# Table of band gap and formation energy for crystals that contain bromine

VASP 6.6.1 was used with PBE to calculate band gap and formation energy. The calculations cover 15 crystals that contain bromine. The table below gives the results. The column for mean atomic mass does not come from the calculations. It is derived from the formula of each crystal.

```
crystal      structure  mean atomic mass (u)  band gap (eV)  formation energy (eV/atom)
Sc2Ni2Br3N3      P-6m2                    49           0.00                       -0.33
CoHgAsBr          P3m1                   104           0.00                       -0.07
Rb4CuAsBr3       P-6m2                    80           0.00                       -1.16
Ta4PBr            P4mm                   139           0.00                       -0.26
Cd2AsBr           P3m1                    95           0.00                       -0.37
Cu2BrN            P3m1                    55           0.00                        0.43
YBe2BrN2         P-6m2                    36           0.00                       -0.79
Ag2BrCl           Imma                    83           0.67                       -0.41
InBr         CsCl type                    97           1.09                       -0.70
Cs2SnPbBr6      P4/mmm                   107           1.10                       -1.35
LiCuIBr            R3m                    69           1.21                       -0.83
CsGeI2Br            C2                   108           1.50                       -0.98
MnH4BrClO2          Cm                    23           1.94                       -1.03
Cs3PBr6          Fm-3m                    91           2.56                       -1.26
NaBr         NiAs type                    51           3.51                       -1.59
```

Averaged over the 3 crystals that contain arsenic, the band gap is 0.00 eV. Averaged over the others, it is 1.13 eV. Sorting by band gap gives a rough picture of the formation energy. Crystals with a larger band gap mostly have a lower formation energy. InBr and Rb4CuAsBr3 are an example of an exception. Although the band gap of InBr is larger, at 1.09 eV against 0.00 eV, its formation energy is higher, at -0.70 eV/atom against -1.16 eV/atom.